## Calculated outward shift of the neighbours, maximum shift of a host atom and defect formation energy of point defects in crystals that contain silicon

We report here the outward shift of the neighbours, maximum shift of a host atom and defect formation energy of 15 point defects in crystals that contain silicon, as calculated at the PBEsol level in VASP.

\begin{tabular}{lrrrrr}
\hline
crystal & crystal structure & defect & mean outward shift of neighbours (Å) & max. shift of a host atom (Å) & defect formation energy (eV) \\
\hline
Si2GeSn & Pmm2 & Si-on-Ge antisite, cell of 32 atoms & 0.0 & 0.036 & 0.095 \\
Si5Ge & Cm & Ge-on-Si antisite (site 5 of 10), cell of 36 atoms & 0.0 & 0.042 & 0.135 \\
Si2Sn & I4/mmm & Sn-on-Si antisite, cell of 27 atoms & 0.3 & 0.266 & 0.491 \\
CoNiSi4 & R-3m & Ni-on-Si antisite (10-fold site), cell of 24 atoms & 0.0 & 0.060 & 1.149 \\
Co4Si3Ge & R3 & Co-on-Ge antisite, cell of 32 atoms & 0.0 & 0.094 & 1.305 \\
Co3NiSi4 & R3 & Si vacancy (next to 6 Co, 1 Ni and 6 Si), cell of 31 atoms & 0.0 & 0.120 & 1.781 \\
HfSiC2 & P3m1 & C vacancy (site 2 of 6), cell of 35 atoms & 0.0 & 0.205 & 1.935 \\
Si3SnC4 & P3m1 & Sn-on-Si antisite (site 1 of 3), cell of 32 atoms & 0.2 & 0.197 & 2.454 \\
Ni3PtSi4 & R3 & Si-on-Pt antisite, cell of 32 atoms & 0.0 & 0.255 & 2.670 \\
Si2GeC & P3m1 & Si vacancy (site 5 of 6), cell of 35 atoms & 0.4 & 0.501 & 2.840 \\
MgSiP2 & I-42d & P vacancy, cell of 31 atoms & -0.1 & 0.381 & 2.899 \\
SiC & NiAs type & Si vacancy, cell of 47 atoms & 0.1 & 0.461 & 3.095 \\
Pt4SiGe & C2/m & Pt-on-Si antisite, cell of 24 atoms & 0.1 & 0.413 & 3.721 \\
Si5SnC6 & Cm & C vacancy (site 3 of 6), cell of 35 atoms & 0.0 & 0.275 & 4.058 \\
ZrHfSiGeO8 & I-4m2 & O vacancy (next to 1 Si), cell of 35 atoms & -0.2 & 0.244 & 5.726 \\
\hline
\end{tabular}

- In general, the maximum shift of a host atom tends to be larger where the defect formation energy is higher.
- This tendency is not without exceptions. The O vacancy in ZrHfSiGeO8 has a higher defect formation energy than the Si vacancy in Si2GeC (5.726 eV against 2.840 eV), yet its maximum shift of a host atom is smaller (0.244 Å against 0.501 Å).
- Separating the table into the 3 crystals that contain cobalt and the others gives mean maximum shifts of a host atom of 0.091 Å and 0.273 Å respectively.
- The Si vacancy in Si2GeC shows the largest maximum shift of a host atom (0.501 Å) and the Si-on-Ge antisite in Si2GeSn the smallest (0.036 Å).

Only neutral defects are considered, and atoms are taken from or returned to the pure elements.